The following table holds results for 7 crystals that contain silicon, namely their density of states near the Fermi level and density. These were computed with PBEsol in CP2K.

```
crystal    structure  DOS within 0.2 eV of the Fermi level (states/eV per atom)  density (g/cm³)
Si4Ge4SnC         Cm                                                       0.08            4.368
Ti3NbSi4        Pmmm                                                       0.58            4.958
FeCo2Si6       P-3m1                                                       0.51            4.985
MoSi2         I4/mmm                                                       0.08            6.287
CoPtRuSi6       Imm2                                                       0.37            6.673
CoPd3Si4        P4mm                                                       0.24            7.625
TaSi2           Fddd                                                       0.32            9.091
```

Of the crystals in the table, TaSi2 has the highest density, at 9.091 g/cm³, and Si4Ge4SnC has the lowest, at 4.368 g/cm³. The values in the table do not show any clear tendency linking the density with the density of states near the Fermi level.